### Basal-plane Drude plasma energy and product of resistivity and mean free path across crystals of two elements

Below are WC values of basal-plane Drude plasma energy and product of resistivity and mean free path for 11 crystals of two elements, obtained with FLEUR. Structures were relaxed beforehand with PBEsol. The mean atomic mass requires no calculation beyond the formula.

| crystal | structure | basal-plane Drude plasma energy (eV) | resistivity × mean free path (×10⁻¹⁶ Ω m²) | mean atomic mass (u) |
|---|---|---|---|---|
| ZrH2 | I4/mmm | 3.644 | 19.36 | 31 |
| CuIr | P4/mmm | 8.046 | 4.39 | 128 |
| WC | WC type | 3.363 | 24.71 | 98 |
| TiAl | P4/mmm | 5.101 | 8.65 | 37 |
| MoP | WC type | 5.234 | 11.06 | 63 |
| CuRh | R-3m | 7.509 | 4.98 | 83 |
| CuMo | P4/mmm | 8.742 | 5.94 | 80 |
| LiCu | P4/mmm | 8.033 | 8.18 | 35 |
| AlAg | R-3m | 8.522 | 8.51 | 67 |
| MgAg | R-3m | 8.040 | 9.05 | 66 |
| MoC | WC type | 4.442 | 16.17 | 54 |

The basal-plane Drude plasma energy ranges from 3.363 eV for WC to 8.742 eV for CuMo. Where the basal-plane Drude plasma energy is higher, the product of resistivity and mean free path is usually smaller. AlAg and CuRh run against this trend. The basal-plane Drude plasma energy of AlAg is higher (8.522 eV against 7.509 eV), but its product of resistivity and mean free path is larger (8.51 ×10⁻¹⁶ Ω m² against 4.98 ×10⁻¹⁶ Ω m²).